## Calculated formation energy, density of states near the Fermi level and volume per atom of crystals of three elements

Calculations with r2SCAN in VASP 6.6.1 were carried out for 13 crystals of three elements, and the resulting formation energy, density of states near the Fermi level and volume per atom are tabulated below. No calculation is needed for the mean atomic mass, which is determined by the formula of each crystal.

| crystal | structure | formation energy (eV/atom) | DOS within 0.2 eV of the Fermi level (states/eV per atom) | mean atomic mass (u) | volume per atom (Å³) |
|---|---|---|---|---|---|
| NaWO2 | R-3m | -1.714 | 0.21 | 59.7 | 10.3 |
| K2TaBr6 | Fm-3m | -1.565 | 0.97 | 82.1 | 31.9 |
| HfTa2N3 | P-3m1 | -1.321 | 0.35 | 97.1 | 10.9 |
| TaNb2P3 | Immm | -0.637 | 0.62 | 76.6 | 16.3 |
| InPtSn | half-Heusler | -0.570 | 0.30 | 142.9 | 22.1 |
| Cd2TeSe | P4/nmm | -0.498 | 0.22 | 107.8 | 25.7 |
| TaRh6W | P4/mmm | -0.442 | 0.57 | 122.8 | 14.3 |
| HgCdSe2 | P4/mmm | -0.368 | 0.30 | 117.7 | 23.4 |
| Al6Cu2Ru | I4/mmm | -0.251 | 0.41 | 43.3 | 16.1 |
| Li2AlAg | F-43m | -0.231 | 0.31 | 37.2 | 15.4 |
| CuIrW2 | Pmm2 | 0.030 | 0.61 | 155.9 | 14.4 |
| TiCu6Mo | Pmm2 | 0.109 | 0.38 | 65.6 | 12.6 |
| GeSn4C3 | P-4m2 | 0.706 | 0.09 | 72.9 | 18.8 |

The density of states near the Fermi level ranges from 0.09 states/eV per atom for GeSn4C3 to 0.97 states/eV per atom for K2TaBr6. For the crystals listed here, the mean atomic mass cannot be predicted from the density of states near the Fermi level in any clear way.